Calculated substitution energy and density of states near the Fermi level of point defects in crystals that contain tellurium

We look at the substitution energy and density of states near the Fermi level of 10 point defects in crystals that contain tellurium. The numbers are calculated, not measured. The method is rVV10, and the program is the unnamed code.

<table>
<tr><th>crystal</th><th>crystal structure</th><th>defect</th><th>substitution energy (eV)</th><th>DOS within 0.4 eV of the Fermi level (states/eV per atom)</th></tr>
<tr><td>ScGeSbTe4</td><td>R3m</td><td>Hg-doped, cell of 28 atoms</td><td>0.15</td><td>0.173</td></tr>
<tr><td>VWTe2Se2</td><td>P-6m2</td><td>As-doped, cell of 24 atoms</td><td>0.52</td><td>0.423</td></tr>
<tr><td>In3Te4</td><td>R-3m</td><td>Pb-doped, cell of 28 atoms</td><td>0.08</td><td>0.325</td></tr>
<tr><td>Hf3TaTeSe7</td><td>P3m1</td><td>Sb-doped, cell of 48 atoms</td><td>1.07</td><td>0.213</td></tr>
<tr><td>TaW3Te4Se4</td><td>P3m1</td><td>Sb-doped, cell of 36 atoms</td><td>1.09</td><td>0.428</td></tr>
<tr><td>Ge2Sb2Te5</td><td>P-3m1</td><td>Ru-doped, cell of 36 atoms</td><td>0.50</td><td>0.269</td></tr>
<tr><td>WMoTe4</td><td>P2_1/m</td><td>Sb-doped, cell of 24 atoms</td><td>1.58</td><td>0.430</td></tr>
<tr><td>Ge3Bi2Te6</td><td>Cm</td><td>Al-doped, cell of 33 atoms</td><td>-0.16</td><td>0.229</td></tr>
<tr><td>SnPbTeSe2</td><td>R3m</td><td>Br-doped, cell of 35 atoms</td><td>-1.55</td><td>0.498</td></tr>
<tr><td>W2Mo2Te7Se</td><td>Pm</td><td>Bi-doped, cell of 24 atoms</td><td>0.97</td><td>0.381</td></tr>
</table>

- The range of the substitution energy runs from -1.55 eV for Br-doped SnPbTeSe2 to 1.58 eV for Sb-doped WMoTe4.
- There is no clear tendency linking the density of states near the Fermi level to the substitution energy here.
- Split the table into two groups. The 4 crystals that contain tungsten average 1.04 eV in substitution energy. The rest average 0.02 eV.

We treat only neutral defects. The energies assume atoms come from or go to the pure elements.